### Calculated Fermi velocity, density and volume per atom for crystals of space group P-6m2

For 7 crystals of space group P-6m2, Fermi velocity, density and volume per atom were calculated with rVV10, using VASP. The results are collected below.

| crystal | mean Fermi velocity (×10⁵ m/s) | density (g/cm³) | volume per atom (Å³) |
|---|---|---|---|
| InBP2 | 2.97 | 3.2 | 24.08 |
| RuBN2 | 5.67 | 4.8 | 12.20 |
| CrBN2 | 1.55 | 2.9 | 13.05 |
| GaBSb2 | 4.04 | 4.7 | 28.69 |
| InAgPCl | 5.24 | 4.5 | 26.80 |
| CoBN2 | 5.56 | 3.6 | 11.24 |
| MnBN2 | 0.79 | 3.1 | 12.61 |

Density and Fermi velocity mostly change together, with higher densities going along with higher Fermi velocities. Compare GaBSb2 and CoBN2. With 4.7 g/cm³, the density of GaBSb2 is higher than the 3.6 g/cm³ of CoBN2, yet its Fermi velocity, 4.04 ×10⁵ m/s, is lower than 5.56 ×10⁵ m/s.